### Computed lattice parameter b, lattice parameter a and formation energy for a set of crystals of space group Amm2 that contain tin

The table below lists the lattice parameter b, lattice parameter a and formation energy of 7 crystals of space group Amm2 that contain tin, all calculated with vdW-DF-cx in SIESTA.

| crystal | b (Å) | a (Å) | formation energy (eV/atom) |
|---|---|---|---|
| Ni5AuSn2 | 5.5263 | 4.29 | −0.0541 |
| Ni5AgSn2 | 5.4953 | 4.29 | −0.0204 |
| NiAgPdSn | 6.5419 | 4.38 | −0.1603 |
| ZnSnO3 | 5.8913 | 3.25 | −1.4038 |
| Ni3Ag3Sn2 | 5.6174 | 4.44 | 0.1022 |
| Ni3Au3Sn2 | 5.7473 | 4.51 | 0.0699 |
| Ni3Cu3Sn2 | 5.3920 | 4.24 | −0.0573 |

- No other crystal in the table reaches the lattice parameter a of Ni3Au3Sn2, 4.51 Å, and none falls below that of ZnSnO3, 3.25 Å.
- A higher formation energy generally goes with a larger lattice parameter a here, although individual crystals may not follow it.
- Ni5AuSn2 and NiAgPdSn do not fit the pattern. The formation energy of Ni5AuSn2, −0.0541 eV/atom, is higher than that of NiAgPdSn, −0.1603 eV/atom, but its lattice parameter a is smaller: 4.29 Å versus 4.38 Å.
- Down a group, the lattice parameter a grows at each step in this series: Ni3Cu3Sn2 4.24 Å, Ni3Ag3Sn2 4.44 Å, Ni3Au3Sn2 4.51 Å.